Crystals that contain zinc: band gaps

Below you will find 15 crystals that contain zinc. Their band gaps were computed with PBEsol in the unnamed code. The mean atomic mass column is not computed by the method. It is fixed by the formula of each crystal. Band gaps calculated with PBEsol are usually smaller than measured ones.

| crystal | structure | band gap (eV) | mean atomic mass (u) |
|---|---|---|---|
| CaZnF4 | I4_1/a | 5.2 | 30.2 |
| ZnCl2 | P4_2/nmc | 3.9 | 45.4 |
| ZnF2 | Pnnm | 3.5 | 34.5 |
| TiZnO3 | P-1 | 3.2 | 32.2 |
| LiZnPS4 | I-4 | 2.6 | 33.1 |
| RbLiZnS2 | I-4m2 | 2.5 | 44.4 |
| TaZn2N3 | Cmc2_1 | 2.2 | 59.0 |
| ZnSe | P4/nmm | 1.1 | 72.2 |
| Zn7CdTe8 | F-43m | 1.1 | 99.4 |
| ZnO | Cmc2_1 | 0.7 | 40.7 |
| ZnSnN2 | P4/mmm | 0.0 | 53.0 |
| ZnAg | CsCl type | 0.0 | 86.6 |
| ZnSe | rock salt | 0.0 | 72.2 |
| VZn7Te8 | F-43m | 0.0 | 95.6 |
| ZnCo3C | Pm-3m | 0.0 | 50.8 |

Crystals with a larger band gap tend to have a lower mean atomic mass, though not in every case. Compare Zn7CdTe8 with ZnSnN2: Zn7CdTe8 has a larger band gap (1.1 eV versus 0.0 eV), and still its mean atomic mass of 99.4 u is higher than the 53.0 u of ZnSnN2.